We calculated the maximum shift of a host atom and defect formation energy for 16 point defects in crystals that contain sulfur, using LDA in CP2K 2026.2, and collected the results in the table that follows.

<table>
<tr><th>crystal</th><th>crystal structure</th><th>defect</th><th>max. shift of a host atom (Å)</th><th>defect formation energy (eV)</th></tr>
<tr><td>Mo4Te3Se2S3</td><td>Cm</td><td>Mo vacancy (next to 2 S, 2 Se and 2 Te), cell of 23 atoms</td><td>0.411</td><td>4.60</td></tr>
<tr><td>ZrMoS4</td><td>Pmma</td><td>S-on-Mo antisite, cell of 24 atoms</td><td>0.310</td><td>3.60</td></tr>
<tr><td>CdHg2S3</td><td>P3m1</td><td>Hg vacancy (site 1 of 2), cell of 23 atoms</td><td>0.240</td><td>2.52</td></tr>
<tr><td>TiSeS</td><td>P3m1</td><td>Se vacancy, cell of 26 atoms</td><td>0.251</td><td>2.10</td></tr>
<tr><td>Hg2SO4</td><td>P2/c</td><td>Hg vacancy, cell of 27 atoms</td><td>0.547</td><td>2.09</td></tr>
<tr><td>GaIn3Se3S</td><td>P3m1</td><td>Se vacancy (site 1 of 3), cell of 31 atoms</td><td>0.279</td><td>2.08</td></tr>
<tr><td>MgZn2S3</td><td>P3m1</td><td>S interstitial, cell of 25 atoms</td><td>0.941</td><td>1.81</td></tr>
<tr><td>Sn2SeS3</td><td>C2/m</td><td>Se interstitial, cell of 25 atoms</td><td>1.999</td><td>1.72</td></tr>
<tr><td>Mo2TeS3</td><td>P3m1</td><td>S interstitial, cell of 25 atoms</td><td>1.269</td><td>1.37</td></tr>
<tr><td>La3AgSiS7</td><td>P6_3</td><td>La interstitial, cell of 25 atoms</td><td>1.107</td><td>1.32</td></tr>
<tr><td>TiS2</td><td>CdI2 type</td><td>Ti interstitial, +3% biaxial strain in the (0001) plane, cell of 28 atoms</td><td>0.140</td><td>1.21</td></tr>
<tr><td>SnSeS</td><td>I4_1md</td><td>Se interstitial, cell of 25 atoms</td><td>0.989</td><td>1.18</td></tr>
<tr><td>Sb2TeSeS</td><td>R3m</td><td>Te-on-S antisite, cell of 35 atoms</td><td>0.151</td><td>0.85</td></tr>
<tr><td>Sb4Se3S3</td><td>Pm</td><td>S interstitial, cell of 41 atoms</td><td>0.999</td><td>0.71</td></tr>
<tr><td>Ge2SnSe2S</td><td>P3m1</td><td>Sn-on-Ge antisite (next to 3 S and 3 Se), cell of 24 atoms</td><td>0.102</td><td>-0.22</td></tr>
<tr><td>Cd4Te2SeS</td><td>Pmm2</td><td>Se-on-Te antisite, cell of 32 atoms</td><td>0.142</td><td>-0.36</td></tr>
</table>

In this table the defect formation energy and the maximum shift of a host atom don't show any clear relation to each other.